### Calculated volume per atom and band gap of crystals of space group P-3m1

For 8 crystals of space group P-3m1, I calculated the volume per atom and band gap with SG4 in VASP. The results are in the table below. The mean atomic mass follows from the formula alone and was not calculated.

\begin{tabular}{lrrr}
\hline
crystal & mean atomic mass (u) & volume per atom (Å³) & band gap (eV) \\
\hline
ZnSnTe2 & 110 & 26.2 & 0.00 \\
MgZn2O3 & 34 & 9.6 & 1.80 \\
Ca2MgO3 & 25 & 12.2 & 3.91 \\
Ba2MgO3 & 58 & 16.5 & 2.00 \\
Pt3SnTe8 & 144 & 25.1 & 0.00 \\
MgCdTe2 & 98 & 26.4 & 0.00 \\
SrZn2As2 & 74 & 21.8 & 0.35 \\
PtSn3Te8 & 131 & 28.0 & 0.00 \\
\hline
\end{tabular}

The 3 crystals that contain oxygen have a mean band gap of 2.57 eV, the others one of 0.07 eV. The mean atomic mass and the band gap tend to move in opposite directions: crystals with a higher mean atomic mass mostly show a smaller band gap. An exception can be seen in Ba2MgO3, whose mean atomic mass (58 u) is higher than that of MgZn2O3 (34 u), while its band gap (2.00 eV) is larger than that of MgZn2O3 (1.80 eV).